The table lists the mean nearest-neighbour distance and energy above the bulk of 14 sheets that contain tin, which we calculate with MACE-MPA-0+D3(BJ) in MACE.

```
crystal	form	mean nearest-neighbour distance (Å)	energy above the bulk (J/m²)
SnPbI6	single layer	2.947	0.193
Sn4SeS7	single layer	2.588	0.361
Sn4Se5S3	single layer	2.644	0.366
Sn3Se4S2	single layer	2.644	0.380
ZrSn3S8	2 layers	2.568	0.384
HfSn2S6	2 layers	2.561	0.385
SnSe2	3 layers	2.721	0.391
Hf4TiSnS12	2 layers	2.505	0.395
ZrSn2S6	2 layers	2.565	0.396
ZrSn2Se3S3	2 layers	2.606	0.397
HfSn3S8	single layer	2.577	0.415
ZnSn3O4	3 layers	2.114	0.477
SnPbO2	3 layers	2.279	0.478
MgSn5O6	single layer	2.131	0.597
```

The data show a broad trend in which the energy above the bulk is lower where the mean nearest-neighbour distance is larger. SnSe2 departs from this trend: its mean nearest-neighbour distance is larger than that of Sn4SeS7 (2.721 Å against 2.588 Å), yet its energy above the bulk is higher (0.391 J/m² against 0.361 J/m²). Another exception involves ZrSn2Se3S3 and HfSn2S6. The mean nearest-neighbour distance of ZrSn2Se3S3 is larger, at 2.606 Å compared with 2.561 Å, but its energy above the bulk of 0.397 J/m² is higher than the 0.385 J/m² of HfSn2S6. Of all crystals listed, SnPbI6 shows the largest mean nearest-neighbour distance, at 2.947 Å, while ZnSn3O4 shows the smallest, at 2.114 Å.